Computed values of band gaps for crystals that contain indium

The following table gives 17 crystals that contain indium together with their band gaps, as obtained from r2SCANh calculations run in VASP. Keep in mind that a different method, PBE, was used to relax the crystal structures before these calculations were done. Do not mistake the mean atomic mass for a computed property, because it comes straight from the formula of each crystal.

```
crystal	mean atomic mass (u)	band gap (eV)
Sc2AlInO6 (R3)	33	5.2
Al2GaInN4 (P1)	37	3.0
Sc2GaInO6 (P-3m1)	37	3.3
AlGa2InO6 (R3)	38	3.9
AlInO3 (P6_3/mmc)	38	3.6
Y2Sc3AlIn2N8 (Pmm2)	43	2.0
ScInN2 (R-3m)	47	3.0
AlIn3N4 (Cmmm)	53	1.4
In3BiO6 (R3)	65	2.8
InP (zinc blende)	73	1.4
AlGaIn2As4 (Pm)	78	0.8
In2AsP (P-4m2)	84	0.8
In2AsP (P3m1)	84	0.8
InAs (zinc blende)	95	0.3
AlGa4InSb6 (Cm)	96	0.7
InSb (wurtzite)	118	0.2
In2Te3 (Imm2)	122	1.0
```

Crystals with a larger band gap tend to have a lower mean atomic mass, although the trend is not strict. Look at In2Te3 and InAs to see that the rule is not strict: In2Te3 has a larger band gap (1.0 eV against 0.3 eV), but a higher mean atomic mass (122 u against 95 u).

Taking the mean band gap of the 5 crystals that contain oxygen gives 3.8 eV, and the same mean for all the others gives 1.3 eV. Of all the crystals in the table, Sc2AlInO6 has the largest band gap, at 5.2 eV, and InSb the smallest band gap, at 0.2 eV.